**Band gap, electron affinity and ionisation energy for a set of films with (010) faces**

The table lists the band gap, electron affinity and ionisation energy of 11 films with (010) faces, calculated with HSE06@PBE in GPAW 26.7.0. The calculations used crystal structures relaxed with r2SCAN.

```json
[
  {"crystal": "Ge2TeSe(010)", "crystal structure": "Cm", "film": "6.1 Å", "band gap (eV)": 1.19, "electron affinity (eV)": 4.12, "ionisation energy (eV)": 5.314},
  {"crystal": "SiGe(010)", "crystal structure": "Cm", "film": "7.9 Å, H-capped", "band gap (eV)": 1.82, "electron affinity (eV)": 3.10, "ionisation energy (eV)": 4.927},
  {"crystal": "MgPbS2(010)", "crystal structure": "Pmmn", "film": "14.2 Å", "band gap (eV)": 1.93, "electron affinity (eV)": 3.03, "ionisation energy (eV)": 4.965},
  {"crystal": "Al6SbAs3P2(010)", "crystal structure": "Cm", "film": "18.2 Å", "band gap (eV)": 1.98, "electron affinity (eV)": 3.51, "ionisation energy (eV)": 5.481},
  {"crystal": "ZrHfSe4(010)", "crystal structure": "P2_1/m", "film": "4.0 Å", "band gap (eV)": 2.69, "electron affinity (eV)": 3.78, "ionisation energy (eV)": 6.467},
  {"crystal": "NaHO(010)", "crystal structure": "P2_1/m", "film": "6.7 Å", "band gap (eV)": 4.29, "electron affinity (eV)": 1.32, "ionisation energy (eV)": 5.609},
  {"crystal": "HfO2(010)", "crystal structure": "Pca2_1", "film": "5.0 Å", "band gap (eV)": 5.29, "electron affinity (eV)": 3.07, "ionisation energy (eV)": 8.362},
  {"crystal": "YNbO4(010)", "crystal structure": "C2/c", "film": "16.4 Å", "band gap (eV)": 5.43, "electron affinity (eV)": 2.89, "ionisation energy (eV)": 8.320},
  {"crystal": "ZrHfO4(010)", "crystal structure": "Pmmn", "film": "3.6 Å", "band gap (eV)": 5.54, "electron affinity (eV)": 1.76, "ionisation energy (eV)": 7.310},
  {"crystal": "CaCl2(010)", "crystal structure": "Pnnm", "film": "13.0 Å", "band gap (eV)": 6.71, "electron affinity (eV)": 2.10, "ionisation energy (eV)": 8.816},
  {"crystal": "CaF2(010)", "crystal structure": "Pmc2_1", "film": "16.7 Å", "band gap (eV)": 8.05, "electron affinity (eV)": 1.63, "ionisation energy (eV)": 9.681}
]
```

Ge2TeSe(010) has the largest electron affinity (4.12 eV) and NaHO(010) the smallest (1.32 eV). The band gap and the electron affinity tend to change in opposite directions: crystals with a larger band gap mostly have a smaller electron affinity. CaCl2(010) has a larger band gap than NaHO(010) (6.71 eV against 4.29 eV), but its electron affinity is larger (2.10 eV against 1.32 eV).